For 10 films with (110) faces, we calculated the ionisation energy, electron affinity and band gap with HSE06@PBE, running GPAW. Here is what came out. For the geometry, we relied on structures relaxed earlier with r2SCAN.

```
crystal       crystal structure             film  ionisation energy (eV)  electron affinity (eV)  band gap (eV)
ZnO(110)               P4_2/mnm           13.7 Å                     7.4                     4.7          2.709
MgSe(110)           zinc blende            6.3 Å                     6.5                     3.0          3.512
LiInO2(110)            I4_1/amd            7.7 Å                     6.4                     3.6          2.833
C(110)                  diamond  8.8 Å, H-capped                     3.7                     0.8          2.841
AlAs(110)           zinc blende           12.2 Å                     5.7                     4.0          1.722
SnO2(110)                rutile           13.5 Å                     8.9                     6.4          2.426
BaSe(110)             rock salt           13.9 Å                     4.5                     1.9          2.544
BAs(110)            zinc blende           15.2 Å                     5.4                     4.4          1.054
CdSe(110)           zinc blende            6.5 Å                     6.2                     4.0          2.223
CsTlICl(110)               P4mm            3.4 Å                     5.4                     1.8          3.591
```

Where the electron affinity is larger, the band gap is usually smaller. Compare ZnO(110) with AlAs(110). The electron affinity is larger for ZnO(110) (4.7 eV against 4.0 eV), but the band gap of ZnO(110) is larger (2.709 eV against 1.722 eV). Of the crystals in the table, CsTlICl(110) has the largest band gap, at 3.591 eV, and BAs(110) the smallest, at 1.054 eV.